Calculated effective hole mass and band gap of crystals of space group Immm that contain oxygen

Below are the effective hole mass and band gap of 11 crystals of space group Immm that contain oxygen. They were calculated, not measured. The method was PBE, and the program was VASP 6.6.1. Limitation: the calculations say nothing about whether the crystals can be made. Some exist only on paper.

| crystal | hole mass (mₑ) | band gap (eV) |
|---|---|---|
| ZrGe2O6 | 1.6 | 0.557 |
| HfGe3O8 | 1.6 | 1.357 |
| Ge3SnO8 | 1.4 | 0.870 |
| Zr3HfO8 | 2.0 | 3.604 |
| ZrHf3O8 | 2.0 | 3.722 |
| ZrHf2Si4SnO16 | 1.7 | 2.132 |
| CsO | 1.8 | 1.664 |
| ZrHfS3O | 0.4 | 0.607 |
| SiGeSn2O8 | 1.4 | 1.124 |
| HfSiSn2O8 | 1.7 | 1.880 |
| TiGe3O8 | 1.5 | 1.589 |

ZrHf3O8 has the largest band gap of the table, 3.722 eV. ZrGe2O6 has the smallest, 0.557 eV. The band gap and the effective hole mass tend to rise together. This holds for most, though not necessarily all, entries. An exception appears with SiGeSn2O8 and ZrGe2O6. With 1.124 eV, SiGeSn2O8 has the larger band gap, while ZrGe2O6 has 0.557 eV. The effective hole mass of SiGeSn2O8, 1.4 mₑ, is smaller than the 1.6 mₑ of ZrGe2O6. The 5 crystals that contain germanium have a mean band gap of 1.099 eV. The others have a mean of 2.268 eV.